Lattice parameter a, density and net spin moment per atom for a set of crystals with the spinel structure

For 9 crystals with the spinel structure, the lattice parameter a, density and net spin moment per atom were calculated with PBE, using GPAW. The values are collected below. The mean atomic mass needs no calculation of the crystal. It is fixed by the chemical formula.

| crystal | mean atomic mass (u) | a (Å) | density (g/cm³) | net moment per atom (μB) |
|---|---|---|---|---|
| Sc2FeS4 | 39 | 10.49 | 3.2 | 0.57 |
| LiMn2S4 | 35 | 9.87 | 3.4 | 0.72 |
| In2FeS4 | 59 | 10.67 | 4.5 | 0.57 |
| TiFe2O4 | 32 | 8.52 | 4.8 | 1.14 |
| LiMn2Se4 | 62 | 10.57 | 4.9 | 0.98 |
| Cr2HgS4 | 62 | 10.34 | 5.2 | 0.86 |
| ZrFe2O4 | 38 | 8.76 | 5.3 | 1.14 |
| GeFe2O4 | 35 | 8.48 | 5.4 | 1.14 |
| LiMn2Te4 | 90 | 11.43 | 5.6 | 1.00 |

- Down the group, the net spin moment per atom grows step by step: LiMn2S4 0.72 μB, LiMn2Se4 0.98 μB, LiMn2Te4 1.00 μB.
- Crystals with a larger net spin moment per atom mostly have a higher density as well, though not in every case.
- TiFe2O4 and Cr2HgS4 go the other way. Although the net spin moment per atom of TiFe2O4 is larger (1.14 μB versus 0.86 μB), its density of 4.8 g/cm³ is lower than the 5.2 g/cm³ found for Cr2HgS4.
- Split by whether they contain sulfur, the crystals give mean net spin moments per atom of 0.68 μB (the 4 that do) and 1.08 μB (the rest).